Computed formation energy, Poisson's ratio and minimum optical phonon frequency of crystals that contain vanadium

Scope: 11 crystals that contain vanadium. Quantities: formation energy, Poisson's ratio and minimum optical phonon frequency. All were calculated with PET-MAD-S 1.6 in UPET.

```
crystal         formation energy (eV/atom)  Poisson's ratio  min. optical phonon at Γ (cm⁻¹)
V4Au5 (I4/mmm)                      0.0428            0.424                           -30.38
TiV (Pmmn)                          0.1385            0.334                            69.13
VWCN (P3m1)                        -0.4417            0.317                            88.32
HfVRe (Imma)                       -0.4128            0.346                           117.06
VInC2 (R3m)                         0.5356            0.360                           122.93
TaVSi (P3m1)                        0.0453            0.403                           145.55
Ti2VCN2 (P3m1)                     -1.4947            0.253                           157.19
TiVSi4 (Amm2)                      -0.4300            0.216                           173.26
HfVN2 (P-6m2)                      -1.5180            0.226                           192.08
NbVP2 (Imm2)                       -0.9871            0.233                           196.46
TiVC2 (P-4m2)                      -0.2411            0.326                           229.16
```

V4Au5 has the highest Poisson's ratio in the table, at 0.424. TiVSi4 has the lowest, at 0.216. The trend is positive. Crystals whose formation energy is higher usually show a higher Poisson's ratio. TiVSi4 and Ti2VCN2 go against this. TiVSi4 has the higher formation energy (-0.4300 eV/atom against -1.4947 eV/atom), yet its Poisson's ratio is lower: 0.216 against 0.253. Some frequencies in the table may be negative. These stand for imaginary modes, and the structure is then not stable in this form.